# Properties of crystals of three elements: formation energy, minimum direct gap and volume per atom

For 8 crystals of three elements, the formation energy, minimum direct gap and volume per atom were computed with AM05 using SIESTA 5.4.2, and the results are given in the table. Values of the mean atomic mass come from the chemical formula alone and are not outputs of the calculations.

```
crystal    structure  formation energy (eV/atom)  minimum direct gap (eV)  volume per atom (Å³)  mean atomic mass (u)
MgV2O6          C2/m                     -2.5747                      2.7                12.967                  24.7
CdCN2           R-3m                     -0.0038                      2.6                13.244                  38.1
Zn4SiS6           Cc                     -0.6610                      1.7                19.528                  43.8
Al4AsP3         Amm2                     -0.4989                      1.4                21.335                  34.5
Mg2Zn3Se5        R3m                     -0.8151                      1.6                24.805                  64.0
Cd4Se3S         P3m1                     -0.5747                      0.8                27.807                  89.8
CsK2P        Heusler                     -0.2666                      1.2                33.552                  60.5
Pb2SeS         P-4m2                     -0.3595                      0.9                37.687                 131.4
```

Values of the minimum direct gap extend from 2.7 eV in the case of MgV2O6 to 0.8 eV in the case of Cd4Se3S. A larger minimum direct gap tends to go with a smaller volume per atom, although the relation is not strict. Against this tendency, the volume per atom of Mg2Zn3Se5 is larger than that of Al4AsP3, 24.805 Å³ as opposed to 21.335 Å³, even though Mg2Zn3Se5 has the larger minimum direct gap of the two (1.6 eV as opposed to 1.4 eV). Separating the 3 crystals that contain selenium from the rest gives mean minimum direct gap values of 1.1 eV and 1.9 eV respectively.